# Crystals that contain arsenic compared by lattice thermal conductivity at 300 K, volume per atom and bulk modulus

This entry covers 6 crystals that contain arsenic. Their lattice thermal conductivity at 300 K, volume per atom and bulk modulus come from PET-OMat-S calculations run in UPET 0.3.1.

\begin{tabular}{lrrrr}
\hline
crystal & structure & lattice thermal conductivity at 300 K (W/(m K)) & volume per atom (Å³) & bulk modulus (GPa) \\
\hline
CdAs2O6 & P-31m & 8.80 & 11.639 & 128 \\
Al3AsPN & Imm2 & 21.46 & 17.446 & 95 \\
AlBAs2 & P-4m2 & 75.77 & 18.577 & 90 \\
CaMg2AsP & P3m1 & 4.62 & 22.762 & 52 \\
Ga3InSb2As2 & P3m1 & 13.60 & 28.408 & 48 \\
In2SbAs & P3m1 & 8.19 & 33.132 & 42 \\
\hline
\end{tabular}

The bulk modulus ranges from 42 GPa for In2SbAs up to 128 GPa for CdAs2O6. In this table, the bulk modulus runs against the volume per atom step by step: one order is exactly the reverse of the other throughout.